Computed surface energy and work function for films with (101) faces that contain zinc

Listed below are 6 films with (101) faces that contain zinc together with their surface energy and work function, as calculated with PBE using VASP 6.6.1.

```
crystal	crystal structure	film	surface energy (J/m²)	work function (eV)
Na2Zn(101)	I4/mcm	9.0 Å	0.27	2.740
ZnIn2(101)	I4/mcm	10.9 Å	0.46	3.970
Mg2Zn(101)	I4/mmm	12.4 Å	0.82	3.687
Zr2Zn(101)	I4/mmm	12.6 Å	1.66	3.388
Zn2AlNi3(101)	P4/mmm	10.7 Å	1.77	4.237
ZnIr2B2(101)	I4/mmm	8.7 Å	2.11	4.534
```

The surface energy ranges from 0.27 J/m² for Na2Zn(101) to 2.11 J/m² for ZnIr2B2(101). Crystals with a larger work function tend to have a higher surface energy as well. The trend does not hold for ZnIn2(101) and Zr2Zn(101). Although the work function of ZnIn2(101) is larger, at 3.970 eV compared with 3.388 eV, its surface energy is lower: 0.46 J/m² against 1.66 J/m².